On the maximum atomic spin moment and density of states near the Fermi level of crystals that contain iron

The table lists maximum atomic spin moment and density of states near the Fermi level for 14 crystals that contain iron, calculated with PBE in Quantum ESPRESSO 7.5.

| crystal | max. spin moment of an atom (μB) | DOS within 0.2 eV of the Fermi level (states/eV per atom) |
|---|---|---|
| FePt2Ir (Heusler) | 3.10 | 1.225 |
| Fe2Ni5Pt3 (P4/mmm) | 2.89 | 1.105 |
| Zr2FeCo3 (R-3m) | 2.00 | 1.089 |
| MnFeNiPt (Pmmm) | 3.34 | 1.038 |
| Fe3Ni5 (Pmm2) | 2.74 | 0.985 |
| Fe2CoNi3 (C2) | 2.74 | 0.938 |
| Cd2Fe3Ni3C2 (P4mm) | 1.92 | 0.903 |
| Fe2Co2N (P4/mmm) | 2.21 | 0.891 |
| Fe2CoNi (Cm) | 2.64 | 0.881 |
| Cr2FeSnC (P4/mmm) | 1.15 | 0.839 |
| Fe3Pd5 (Pmm2) | 3.11 | 0.802 |
| MnFe3Co2 (Cmmm) | 2.66 | 0.760 |
| Ga2Fe3Co3Ni2 (P4mm) | 2.86 | 0.739 |
| LaFeBiO (P4/nmm) | 2.85 | 0.569 |

FePt2Ir shows the highest density of states near the Fermi level here (1.225 states/eV per atom), while LaFeBiO shows the lowest (0.569 states/eV per atom). Sorting by the density of states near the Fermi level gives no clear trend in the maximum atomic spin moment. Mean density of states near the Fermi level: 1.123 states/eV per atom for the 3 crystals that contain platinum, 0.854 states/eV per atom for the others. With almost equal densities of states near the Fermi level of 1.105 states/eV per atom and 1.089 states/eV per atom, Fe2Ni5Pt3 and Zr2FeCo3 still differ clearly in maximum atomic spin moment: 2.89 μB against 2.00 μB.